### Calculated density, shear modulus and elastic constant C12 for crystals of space group R3 that contain oxygen

This table covers 12 crystals of space group R3 that contain oxygen. For each, the density, shear modulus and elastic constant C12 were computed with SevenNet-l3i5. SevenNet was used.

\begin{tabular}{lrrr}
\hline
crystal & density (g/cm³) & shear modulus (GPa) & C12 (GPa) \\
\hline
La2LuScO6 & 6.0 & 51.5 & 89.03 \\
YAlO3 & 4.4 & 68.4 & 109.23 \\
In2GeSnO6 & 6.5 & 43.5 & 112.98 \\
MgCdSn2O6 & 6.2 & 54.9 & 121.18 \\
ZrTiMn2O6 & 4.8 & 49.6 & 136.34 \\
Lu3GaO6 & 9.1 & 65.4 & 140.37 \\
ZnCuSi2O6 & 5.1 & 33.0 & 144.63 \\
ZrTiCo2O6 & 5.2 & 44.6 & 147.64 \\
Al2RuBiO6 & 7.2 & 73.3 & 150.29 \\
ZrZn2GeO6 & 5.9 & 75.6 & 151.89 \\
ScFe2RuO6 & 5.2 & 46.5 & 156.75 \\
ScAl3O6 & 3.9 & 111.5 & 162.27 \\
\hline
\end{tabular}

The density and the elastic constant C12 are not related in any clear way here. Of all entries, the density of Lu3GaO6 is highest (9.1 g/cm³). That of ScAl3O6 is lowest (3.9 g/cm³).